Calculations with PBEsol in ABINIT 10.8.3 were carried out for 8 crystals of three elements, and the resulting band gap, Fermi velocity and mean nearest-neighbour distance are tabulated below.

\begin{tabular}{lrrrr}
\hline
crystal & structure & band gap (eV) & mean Fermi velocity (×10⁵ m/s) & mean nearest-neighbour distance (Å) \\
\hline
MgCuBi & half-Heusler & 0.0 & 8.0 & 2.745 \\
TaWMo2 & F-43m & 0.0 & 7.4 & 2.744 \\
MgInNi2 & Heusler & 0.0 & 5.9 & 2.643 \\
SrAlSi & P-6m2 & 0.0 & 5.8 & 2.756 \\
ScGaP2 & R-3m & 0.0 & 5.1 & 2.575 \\
HfWSi & P3m1 & 0.0 & 3.5 & 2.546 \\
TaInRu2 & Heusler & 0.0 & 2.8 & 2.729 \\
NbRuN2 & P-6m2 & 0.0 & 2.6 & 2.167 \\
\hline
\end{tabular}

Where the Fermi velocity is higher, the mean nearest-neighbour distance is usually larger too. An exception is TaWMo2: its Fermi velocity is higher than that of SrAlSi (7.4 ×10⁵ m/s against 5.8 ×10⁵ m/s), yet its mean nearest-neighbour distance is smaller (2.744 Å against 2.756 Å). ScGaP2 is also an exception. Although a higher Fermi velocity is recorded for ScGaP2 than for TaInRu2 (5.1 ×10⁵ m/s vs. 2.8 ×10⁵ m/s), a smaller mean nearest-neighbour distance is obtained for it (2.575 Å vs. 2.729 Å). Among the crystals listed, the mean nearest-neighbour distance is largest for SrAlSi at 2.756 Å and smallest for NbRuN2 at 2.167 Å.

With PBEsol, band gaps are usually obtained smaller than those measured.